We calculated the density of states near the Fermi level and net spin moment per atom of 9 crystals of space group F-43m with PBEsol, using Quantum ESPRESSO 7.5. The results are collected in the table.

```
crystal    DOS within 0.2 eV of the Fermi level (states/eV per atom)  net moment per atom (μB)
BaSrZrVO6                                                        0.3                      0.10
Mn2IrGe                                                          0.7                      0.75
MnNiRhGe                                                         0.8                      1.03
MnFeCoSn                                                         0.9                      1.03
VTlAgF6                                                          0.9                      0.11
TiPt4Mo                                                          1.0                      0.23
GaCoNiCu                                                         1.2                      0.26
AlCoNiCu                                                         1.2                      0.25
InCoNiCu                                                         1.4                      0.34
```

The net spin moment per atom did not follow the density of states near the Fermi level in any clear way here.